### Computed net spin moment per atom, density of states near the Fermi level and degree of spin polarisation near the Fermi level of crystals that contain manganese

For 8 crystals that contain manganese, the net spin moment per atom, density of states near the Fermi level and degree of spin polarisation near the Fermi level were computed with PBEsol in FLEUR. The table shows them. The mean atomic mass is not an output of the calculations but is fixed by the formula.

| crystal | mean atomic mass (u) | net moment per atom (μB) | DOS within 0.2 eV of the Fermi level (states/eV per atom) | degree of spin polarisation (%) |
|---|---|---|---|---|
| Mn3Ni2Pt (Cmmm) | 80 | 2.15 | 0.65 | 31.05 |
| Mn2Ni5Pt (P4/mmm) | 75 | 1.14 | 1.04 | 11.93 |
| Mn4Co3Pt (P4/mmm) | 74 | 2.11 | 0.76 | 77.13 |
| MnFeGe4 (I422) | 67 | 0.41 | 0.54 | 22.98 |
| Mn2Cu3 (C2/m) | 60 | 1.29 | 0.75 | 24.98 |
| Mn3Fe4 (R-3m) | 55 | 1.56 | 1.11 | 42.18 |
| MnNi2Si (Heusler) | 50 | 0.92 | 0.69 | 30.20 |
| CaMnSi (P4/nmm) | 41 | 0.60 | 0.75 | 3.30 |

- Mn4Co3Pt has the highest degree of spin polarisation near the Fermi level in the table (77.13 %). The lowest degree of spin polarisation near the Fermi level belongs to CaMnSi (3.30 %).
- In most cases, the crystal with the larger net spin moment per atom also has the higher degree of spin polarisation near the Fermi level.
- Compare Mn3Ni2Pt with Mn4Co3Pt: net spin moment per atom 2.15 μB against 2.11 μB, degree of spin polarisation near the Fermi level 31.05 % against 77.13 %. The net spin moment per atom of Mn3Ni2Pt is larger, and still its degree of spin polarisation near the Fermi level is lower.
- The net spin moment per atom of Mn3Ni2Pt is 2.15 μB, that of Mn4Co3Pt 2.11 μB, almost equal. Their degrees of spin polarisation near the Fermi level differ clearly, 31.05 % against 77.13 %.